# Effective electron mass and minimum direct gap for a set of crystals that contain tungsten

The table lists effective electron mass and minimum direct gap for 13 crystals that contain tungsten. All values were calculated with rev-vdW-DF2 in VASP 6.6.1.

| crystal | electron mass (mₑ) | minimum direct gap (eV) |
|---|---|---|
| WMo3S8 (P-6m2) | 0.62 | 1.5 |
| WMoS4 (P-6m2) | 0.58 | 1.5 |
| W2TeS3 (C2/m) | 0.56 | 1.3 |
| WMoSe4 (P-3m1) | 0.57 | 1.3 |
| WMoTe2S2 (Cm) | 0.56 | 1.1 |
| WTe2 (R3m) | 0.45 | 1.1 |
| WMoSe4 (Pmma) | 0.67 | 1.1 |
| W4Se7S (P3m1) | 0.55 | 1.1 |
| W3MoTeSe7 (P3m1) | 0.56 | 1.0 |
| WSeS (P-6m2) | 0.45 | 0.9 |
| W4Te5Se3 (P3m1) | 0.48 | 0.9 |
| W2Mo2Te7Se (Pm) | 0.54 | 0.8 |
| WMo3Te2S6 (Imm2) | 0.55 | 0.7 |

Averaged over the 8 crystals that contain molybdenum, the effective electron mass is 0.58 mₑ. Over the remaining crystals it is 0.50 mₑ. A larger minimum direct gap mostly goes with a larger effective electron mass here. Compare WTe2 (minimum direct gap 1.1 eV, effective electron mass 0.45 mₑ) with WMo3Te2S6 (minimum direct gap 0.7 eV, effective electron mass 0.55 mₑ). WTe2 has the larger minimum direct gap, yet the smaller effective electron mass.